We calculated the change in volume per atom and distance to the site's neighbours of 8 point defects in crystals that contain molybdenum with PET-OMat-S+D3(BJ), running the calculations in UPET. The table gathers the results.

| crystal | crystal structure | defect | change in volume (%) | mean distance to neighbours (Å) |
|---|---|---|---|---|
| Mo2SeS3 | Cm | 25% Ta | 1.63 | 2.4758 |
| MoSeS | P-3m1 | 25% Bi | 7.46 | 2.7060 |
| WMo2Se3S3 | Cm | 16.7% P | -0.56 | 2.4529 |
| WMoTeSe3 | P3m1 | Bi-doped, cell of 24 atoms | 4.76 | 2.8054 |
| WMoTe2Se2 | P3m1 | Bi-doped, cell of 24 atoms | 0.18 | 2.8646 |
| Mo2Se3S | P3m1 | Fe-doped, cell of 24 atoms | -1.18 | 2.4415 |
| W3MoSe8 | Pmm2 | S-doped, cell of 24 atoms | -0.73 | 2.4108 |
| W2Mo3Se7S3 | Cm | As-doped, cell of 30 atoms | 0.16 | 2.5632 |

Of all the crystals listed, Bi-doped WMoTe2Se2 has the largest distance to the site's neighbours and S-doped W3MoSe8 the smallest distance to the site's neighbours, with 2.8646 Å and 2.4108 Å. As a rough rule, crystals with a larger distance to the site's neighbours also tend to have a larger change in volume per atom. Not every pair follows this rule. Bi-doped WMoTe2Se2 has a larger distance to the site's neighbours than MoSeS with 25% Bi (2.8646 Å against 2.7060 Å), yet its change in volume per atom is smaller: 0.18 % against 7.46 %. Group the crystals by whether they contain sulfur. The 5 that do have a mean distance to the site's neighbours of 2.5279 Å, the others one of 2.6936 Å.